## Calculated mean nearest-neighbour distance and surface energy for a set of films with (10-10) faces

Using PET-OMat-S+D3(BJ) within UPET, we calculated the mean nearest-neighbour distance and surface energy of 15 films with (10-10) faces. The results are collected in the table.

| crystal | crystal structure | film | mean nearest-neighbour distance (Å) | surface energy (J/m²) |
|---|---|---|---|---|
| InCuO2(10-10) | R-3m | 4.8 Å | 1.879 | 1.551 |
| AlN(10-10) | P6_3/mmc | 14.3 Å | 1.891 | 2.331 |
| Sc2Al3InN6(10-10) | P31m | 9.8 Å | 1.916 | 1.706 |
| HfSiC2(10-10) | P6_3mc | 8.8 Å | 1.935 | 1.755 |
| NbGaC2(10-10) | P6_3mc | 5.9 Å | 1.948 | 1.742 |
| AlGa2In3N6(10-10) | P31m | 10.1 Å | 1.958 | 1.504 |
| InN(10-10) | wurtzite | 6.2 Å | 2.087 | 1.416 |
| ZnS(10-10) | wurtzite | 10.0 Å | 2.280 | 0.631 |
| Zn2SeS(10-10) | P6_3mc | 6.8 Å | 2.303 | 0.641 |
| GaAs(10-10) | wurtzite | 6.9 Å | 2.422 | 0.708 |
| CdHgS2(10-10) | P6_3mc | 3.6 Å | 2.473 | 0.368 |
| Mg3Se2S(10-10) | P-3m1 | 13.1 Å | 2.535 | 1.361 |
| MgCd2Se3(10-10) | P6_3mc | 7.5 Å | 2.567 | 0.449 |
| Cd6Te5Se(10-10) | P31m | 13.9 Å | 2.745 | 0.331 |
| CdTe(10-10) | wurtzite | 8.1 Å | 2.776 | 0.321 |

A higher surface energy is, for the most part, accompanied by a smaller mean nearest-neighbour distance. One departure from the trend concerns HfSiC2(10-10) and InCuO2(10-10): the surface energy of HfSiC2(10-10) is higher (1.755 J/m² versus 1.551 J/m²), yet its mean nearest-neighbour distance (1.935 Å) is larger than that of InCuO2(10-10) (1.879 Å).